# Minimum direct gap and effective hole mass of crystals that contain nitrogen

This memo covers 13 crystals that contain nitrogen. Their minimum direct gap and effective hole mass come from PW91 calculations run in SIESTA and are given in the table that follows. Structural relaxation was done separately, with PBE, ahead of the calculations reported here.

| crystal | structure | minimum direct gap (eV) | hole mass (mₑ) |
|---|---|---|---|
| Si3N4 | P6_3/m | 4.4 | 1.00 |
| Al5Ga2BN8 | P3m1 | 3.0 | 0.72 |
| Ge2N2O | Cmc2_1 | 2.6 | 1.49 |
| ScAlInN3 | P3m1 | 2.3 | 0.69 |
| Sc5AlIn2N8 | P3m1 | 1.6 | 0.95 |
| YScInN3 | Imm2 | 1.5 | 0.63 |
| Al3GaInN5 | R3m | 1.3 | 0.68 |
| Zn4SiGeSn2N8 | P1 | 1.3 | 0.45 |
| Y3Sc2InN6 | P3m1 | 1.0 | 0.44 |
| LaScGaN3 | P3m1 | 1.0 | 0.87 |
| Ga6P5N | C222 | 0.8 | 0.19 |
| ZnSiN2 | R3m | 0.7 | 0.56 |
| AlGa5In2N8 | P3m1 | 0.6 | 0.54 |

In most rows, a larger effective hole mass is paired with a larger minimum direct gap. Treat this as a tendency, not a rule. LaScGaN3 and YScInN3 go against this tendency. The effective hole mass of LaScGaN3 (0.87 mₑ) is larger than that of YScInN3 (0.63 mₑ), yet its minimum direct gap (1.0 eV) is smaller than the minimum direct gap of YScInN3 (1.5 eV). Of the crystals listed, Si3N4 has the largest minimum direct gap (4.4 eV) and AlGa5In2N8 has the smallest minimum direct gap (0.6 eV).

These results do not establish that each crystal can be made. Some of them exist only as calculated structures.